Calculated minimum direct gaps of crystals that contain antimony

For 11 crystals that contain antimony I computed the minimum direct gaps with PBE. The calculations were carried out in FLEUR, and the table summarizes the results. The mean atomic mass is given for reference and comes from the chemical formula, not from any calculation.

\begin{tabular}{lrrr}
\hline
crystal & structure & mean atomic mass (u) & minimum direct gap (eV) \\
\hline
AlGa2Sb3 & Imm2 & 88.62 & 0.212 \\
Ba2SbPO6 & Fm-3m & 52.34 & 2.558 \\
Li2TaSbO6 & R-3 & 41.26 & 3.328 \\
Na2Ca2SbAs & P4mm & 53.80 & 1.103 \\
K3Sb & P6\_3/mmc & 59.76 & 0.414 \\
LuSbN2F2 & P-4m2 & 60.46 & 0.484 \\
Li3Sb & Fm-3m & 35.65 & 2.273 \\
LiSbS3 & R3c & 44.98 & 0.582 \\
NaMgSb & P4/nmm & 56.35 & 1.132 \\
AlB2SbP2 & P3m1 & 38.72 & 0.488 \\
Ga4SbAsP2 & Pmm2 & 67.19 & 0.207 \\
\hline
\end{tabular}

On the whole, the mean atomic mass falls as the minimum direct gap rises: where the minimum direct gap is larger, the mean atomic mass is mostly lower. The trend breaks down for Ba2SbPO6 relative to AlB2SbP2. Its minimum direct gap is larger, at 2.558 eV against 0.488 eV, but its mean atomic mass is higher, at 52.34 u against 38.72 u. The crystals LuSbN2F2 and AlB2SbP2 have nearly the same minimum direct gap, 0.484 eV and 0.488 eV, yet their mean atomic masses differ clearly, 60.46 u against 38.72 u.